The table below lists formation energy and Poisson's ratio for 13 crystals of three elements, all calculated with LDA in CP2K.

| crystal | structure | formation energy (eV/atom) | Poisson's ratio |
|---|---|---|---|
| YTiO3 | cubic perovskite | −3.3831 | 0.3548 |
| Cd4Te3Se | Amm2 | −0.3958 | 0.3545 |
| Cd3Se2S | Immm | −0.4924 | 0.2993 |
| In2SeS | P-6m2 | −0.5578 | 0.2818 |
| BSbO4 | I-4 | −1.7164 | 0.2785 |
| ZnPbP2 | I-42d | −0.0348 | 0.2636 |
| Ga2TeSe | P3m1 | −0.4214 | 0.2482 |
| Ga4As3P | P-43m | −0.3504 | 0.2411 |
| Sb4TeSe5 | Cm | −0.2169 | 0.2392 |
| SiGe2Pb | Pmm2 | 0.1966 | 0.2328 |
| Mo2Te3Se | P-6m2 | −0.3036 | 0.2060 |
| Ge3Se2S | Immm | −0.2512 | 0.1946 |
| GaB3P4 | P-43m | −0.2504 | 0.1774 |

If you compare crystals two at a time, the one with the higher Poisson's ratio mostly has the lower formation energy. Look at ZnPbP2 and Mo2Te3Se to see that the rule is not strict: ZnPbP2 has a higher Poisson's ratio (0.2636 against 0.2060), but a higher formation energy (−0.0348 eV/atom against −0.3036 eV/atom). The highest formation energy in the table belongs to SiGe2Pb (0.1966 eV/atom), the lowest to YTiO3 (−3.3831 eV/atom).